The following table gives the ionisation energy and band gap of 7 films with (010) faces, as calculated in GPAW 26.7.0 with r2SCAN.

| crystal | crystal structure | film | ionisation energy (eV) | band gap (eV) |
|---|---|---|---|---|
| In3SbAsP(010) | Imm2 | 4.4 Å | 5.0 | 1.3 |
| Zn2BeTeS2(010) | Imm2 | 7.8 Å | 5.1 | 1.9 |
| SiSn(010) | Imm2 | 3.7 Å, H-capped | 5.1 | 1.9 |
| MgZn2Se3(010) | Imm2 | 18.3 Å | 6.3 | 2.5 |
| TaNbO5(010) | P2_1/m | 5.7 Å | 6.4 | 2.7 |
| SnSiO4(010) | P2_12_12 | 7.4 Å | 7.3 | 2.3 |
| SiGeO4(010) | Cmmm | 6.1 Å | 8.3 | 3.3 |

The highest ionisation energy in the table belongs to SiGeO4(010) (8.3 eV), and the lowest belongs to In3SbAsP(010) (5.0 eV). The ionisation energy and the band gap mostly move in the same direction. A crystal with a higher ionisation energy usually also has a larger band gap. One exception: SnSiO4(010) has a higher ionisation energy than MgZn2Se3(010) (7.3 eV against 6.3 eV), while the band gap of SnSiO4(010) is smaller (2.3 eV against 2.5 eV).